# Point defects in crystals that contain rhodium: distance to the site's neighbours, change in volume per atom and maximum atomic spin moment

The table lists distance to the site's neighbours, change in volume per atom and maximum atomic spin moment for 6 point defects in crystals that contain rhodium, calculated with PBE in Quantum ESPRESSO.

```
crystal	crystal structure	defect	mean distance to neighbours (Å)	change in volume (%)	max. spin moment of an atom (μB)
CoRh	WC type	12.5% Pd	2.69	2.0	2.020
RhF3	R-3c	16.7% O	1.87	-0.9	0.373
CaRh2O4	spinel	6.25% F	2.42	-0.1	0.241
FeRh	CsCl type	6.25% Mn	2.63	0.4	3.747
Al2CoRh	P4/mmm	25% Ni	2.52	0.5	0.444
AlRh	CsCl type	Mn-doped, cell of 32 atoms	2.63	0.3	3.738
```

Where the change in volume per atom is larger, the distance to the site's neighbours is mostly larger as well. Against the trend, Al2CoRh with 25% Ni, although its change in volume per atom (0.5 %) is larger than that of Mn-doped AlRh (0.3 %), has a distance to the site's neighbours of 2.52 Å, which is smaller than the 2.63 Å of Mn-doped AlRh. The largest change in volume per atom in the table belongs to CoRh with 12.5% Pd (2.0 %), the smallest change in volume per atom to RhF3 with 16.7% O (-0.9 %).